Computed band gap, bulk modulus, Young's modulus and formation energy across crystals of space group P3m1

The table below lists the band gap, bulk modulus, Young's modulus and formation energy of 7 crystals of space group P3m1, all calculated with LDA in SIESTA.

```
crystal    band gap (eV)  bulk modulus (GPa)  Young's modulus (GPa)  formation energy (eV/atom)
MgZnPI               0.9                36.7                  22.75                     −0.5130
NaLi5P2              0.8                40.0                  73.77                     −0.6688
NaLi5Sb2             0.5                29.6                  55.67                     −0.6325
NaLi5Bi2             0.5                26.0                  48.71                     −0.5443
ZnCdHgTe3            0.4                55.9                  46.89                     −0.1718
Cd2TeSe              0.2                53.2                  37.98                     −0.3985
SnTeSe               0.0                63.4                  36.57                     −0.2241
```

In terms of band gap, SnTeSe sits at the low end with 0.0 eV and MgZnPI at the high end with 0.9 eV. There is a rough trend that the band gap is smaller where the bulk modulus is higher. MgZnPI and NaLi5Bi2 do not follow this. The bulk modulus of MgZnPI is higher (36.7 GPa versus 26.0 GPa), but its band gap of 0.9 eV is larger than the 0.5 eV of NaLi5Bi2. Looking at the 3 crystals that contain tellurium, their band gap averages 0.2 eV. The other crystals average 0.7 eV. As is usual for LDA, the band gaps here are likely smaller than measured values.